### Band gaps of crystals of space group C2/m that contain copper

The following table collects calculated band gaps for 6 crystals of space group C2/m that contain copper. We obtain them with vdW-DF-cx in SIESTA 5.4.2. We use crystal structures that PBEsol relaxed beforehand. The formula alone fixes the mean atomic mass, so this column does not depend on the calculations.

```
crystal     mean atomic mass (u)  band gap (eV)
Cs3Cu8Se6                  81.23          0.000
CoCu                       61.24          0.000
NiCu                       61.12          0.000
AlIn3Cu4O8                 47.10          0.540
ScIn2Cu3O6                 46.77          1.010
AlInCu2O4                  41.61          0.951
```

Compare AlIn3Cu4O8 and ScIn2Cu3O6: the mean atomic mass is 47.10 u and 46.77 u, nearly equal, while the band gap is 0.540 eV and 1.010 eV. The mean atomic mass and the band gap tend to move in opposite directions: a higher mean atomic mass usually comes with a smaller band gap. Compare ScIn2Cu3O6 with AlInCu2O4: the mean atomic mass is 46.77 u for ScIn2Cu3O6 and 41.61 u for AlInCu2O4, while the band gap is 1.010 eV and 0.951 eV. So the crystal with the higher mean atomic mass here has the larger band gap. Splitting the table, we find a mean band gap of 0.834 eV for the 3 crystals that contain indium and of 0.000 eV for all others.